**Calculated volume per atom, density of states near the Fermi level and density for crystals of space group Fmmm**

For 12 crystals of space group Fmmm, the volume per atom, density of states near the Fermi level and density were calculated with PBE, using VASP 6.6.1, and the results are collected in the following table. The mean atomic mass follows from the formula and is therefore not a calculated result.

| crystal | volume per atom (Å³) | DOS within 0.2 eV of the Fermi level (states/eV per atom) | mean atomic mass (u) | density (g/cm³) |
|---|---|---|---|---|
| SrSbBr | 34.5 | 0.5 | 96.4 | 4.641 |
| ZnCuSn | 19.0 | 0.3 | 82.5 | 7.227 |
| FePtB | 11.1 | 0.6 | 87.2 | 13.073 |
| Ca2CdGe | 25.8 | 0.3 | 66.3 | 4.262 |
| NbMo2 | 16.5 | 0.5 | 94.9 | 9.576 |
| ZrTi2Cd2Sn2 | 20.7 | 0.8 | 92.7 | 7.429 |
| AgMo4 | 16.2 | 0.7 | 98.3 | 10.104 |
| W2Si3 | 14.8 | 0.5 | 90.4 | 10.170 |
| TiTaN2O | 11.7 | 0.5 | 54.6 | 7.756 |
| AgW4 | 16.4 | 0.5 | 168.6 | 17.032 |
| NbW6 | 16.4 | 0.4 | 170.8 | 17.316 |
| TaMo2 | 16.5 | 0.5 | 124.3 | 12.488 |

NbW6 shows the highest density in the table (17.316 g/cm³), while the lowest belongs to Ca2CdGe (4.262 g/cm³). The density and the volume per atom tend to move in opposite directions: where the density is higher, the volume per atom is usually smaller. Compare TaMo2 with TiTaN2O. The density is higher for TaMo2 (12.488 g/cm³, against 7.756 g/cm³), while the volume per atom of TaMo2 is larger (16.5 Å³, against 11.7 Å³). TaMo2 takes up more volume per atom than TiTaN2O, yet it is denser. The reason is that its atoms are heavier on average, at 124.3 u against 54.6 u. Separating the 3 crystals that contain tungsten from the others gives mean densities of 14.839 g/cm³ and 8.506 g/cm³, respectively.